Films with (110) faces: electron affinity, minimum direct gap and ionisation energy

For 14 films with (110) faces, the table gives the electron affinity, minimum direct gap and ionisation energy as calculated in GPAW at the HSE06@PBE level. Structure relaxation was done separately, with PBEsol, before these runs.

\begin{tabular}{lrrrrr}
\hline
crystal & crystal structure & film & electron affinity (eV) & minimum direct gap (eV) & ionisation energy (eV) \\
\hline
CdS(110) & – & 10 Å, S at the surface & 4.11 & 2.49 & 6.6 \\
AgGaS2(110) & I-42d & 16.0 Å & 4.09 & 2.59 & 6.7 \\
GaAs(110) & zinc blende & 14.1 Å & 3.91 & 1.54 & 5.2 \\
InP(110) & zinc blende & 12.5 Å & 3.80 & 1.78 & 5.6 \\
InAlSb2(110) & I-42d & 4.5 Å & 3.46 & 1.92 & 5.3 \\
ZnS(110) & zinc blende & 7.6 Å & 3.20 & 3.68 & 6.9 \\
CaSO4(110) & F-43m & 12.0 Å & 2.11 & 6.55 & 8.7 \\
NaBr(110) & rock salt & 16.7 Å & 2.00 & 4.82 & 6.8 \\
NaCl(110) & rock salt & 15.8 Å & 1.59 & 5.69 & 7.3 \\
Rb2IBr(110) & P4/mmm & 14.2 Å & 1.42 & 5.02 & 6.4 \\
BeO(110) & P4\_2/mnm & 14.7 Å & 1.38 & 7.17 & 8.5 \\
KCl(110) & – & 9 Å, K at the surface & 1.19 & 5.69 & 6.9 \\
C(110) & diamond & 15.1 Å, H-capped & 0.83 & 2.71 & 3.5 \\
CsF(110) & rock salt & 8.4 Å & 0.66 & 6.19 & 6.8 \\
\hline
\end{tabular}

The minimum direct gap ranges from 1.54 eV for GaAs(110) to 7.17 eV for BeO(110). There is a tendency for the minimum direct gap to be larger when the ionisation energy is higher. The tendency does not hold for InP(110) and C(110). Although InP(110) has a higher ionisation energy (5.6 eV against 3.5 eV), its minimum direct gap of 1.78 eV is smaller than the 2.71 eV of C(110). Likewise, the minimum direct gap of AgGaS2(110) is smaller than that of Rb2IBr(110) (2.59 eV against 5.02 eV), even though AgGaS2(110) has the higher ionisation energy, 6.7 eV against 6.4 eV. With an ionisation energy of 6.9 eV for ZnS(110) and 6.8 eV for CsF(110), the two are close, yet their minimum direct gaps differ: 3.68 eV against 6.19 eV.